The values of density and mean nearest-neighbour distance shown here for 10 crystals that contain selenium were obtained from calculations with PBE, run in GPAW 26.7.0. The mean atomic mass depends only on the formula of a crystal and is therefore not part of the calculated results. Not every crystal in this set has necessarily been made, and some exist only on paper. Calculations of this kind cannot settle whether they can be.

\begin{tabular}{lrrr}
\hline
crystal & density (g/cm³) & mean nearest-neighbour distance (Å) & mean atomic mass (u) \\
\hline
SnPb2Se3 (P-3m1) & 7.3 & 3.07 & 128.3 \\
SnPb3SeS3 (Pm-3m) & 7.0 & 3.01 & 114.4 \\
Bi2Se3 (Pnma) & 7.2 & 2.80 & 131.0 \\
CdSe (P3\_221) & 6.1 & 2.68 & 95.7 \\
MgZnCd8Se10 (Pm) & 5.2 & 2.63 & 88.9 \\
Zn3Te2Se (C222) & 5.9 & 2.62 & 88.4 \\
Hg6SeS5 (P3m1) & 7.2 & 2.61 & 120.2 \\
In2SeS (Pmn2\_1) & 5.2 & 2.58 & 85.2 \\
ZnNiSeS (Cm) & 5.0 & 2.31 & 58.8 \\
BeCdSeS (P3m1) & 4.5 & 2.31 & 58.1 \\
\hline
\end{tabular}

With mean nearest-neighbour distances of 2.62 Å and 2.61 Å, Zn3Te2Se and Hg6SeS5 are almost alike in this respect, but the mean atomic mass is 88.4 u for Zn3Te2Se and 120.2 u for Hg6SeS5. As a rule, though not without exceptions, the mean atomic mass is higher for crystals whose mean nearest-neighbour distance is larger. The comparison of CdSe with Hg6SeS5 runs against the tendency: the mean nearest-neighbour distance of CdSe is larger (2.68 Å against 2.61 Å), whereas its mean atomic mass is lower (95.7 u against 120.2 u).